### Computed maximum shift of a host atom and density of states near the Fermi level of selected point defects in crystals that contain copper

Listed here are 12 point defects in crystals that contain copper with their maximum shift of a host atom and density of states near the Fermi level. The values were calculated with PBEsol, using Quantum ESPRESSO.

```
crystal,crystal structure,defect,max. shift of a host atom (Å),DOS within 0.4 eV of the Fermi level (states/eV per atom)
TlCu2Te2,I4/mmm,"Cu-on-Tl antisite, cell of 25 atoms",0.506,0.4
Cu3Pt,Cu3Au type,"O interstitial, cell of 33 atoms",0.179,0.4
AlNiCu,P3m1,"N interstitial, cell of 28 atoms",0.136,0.6
HfCu2P2,P-3m1,"Cu interstitial, cell of 31 atoms",0.105,0.2
SrCu2Ge2,I4/mmm,"Cu vacancy, cell of 24 atoms",0.099,0.4
YAl8Cu4,I4/mmm,"Cu vacancy, cell of 25 atoms",0.078,0.3
AlCu,P4/mmm,"Al vacancy, +1.5% biaxial strain in the (001) plane, cell of 31 atoms",0.073,0.3
Zr3Cu4Si2,P-62m,"Si vacancy, cell of 26 atoms",0.063,0.5
Al3CoCu2,P4/mmm,"Co-on-Al antisite (next to 6 Al and 8 Cu), cell of 24 atoms",0.062,0.4
AlCuRu,Fmmm,"Ru-on-Cu antisite, cell of 24 atoms",0.058,0.6
Al2Cu,antifluorite,"Cu vacancy, cell of 23 atoms",0.029,0.3
Cu3Au5,I4/mmm,"Cu vacancy (next to 10 Au and 2 Cu), cell of 31 atoms",0.023,0.3
```

Sorting the crystals by density of states near the Fermi level leaves the maximum shift of a host atom without any clear pattern. In this table the largest maximum shift of a host atom belongs to the Cu-on-Tl antisite in TlCu2Te2 (0.506 Å) and the smallest to the Cu vacancy in Cu3Au5 (0.023 Å).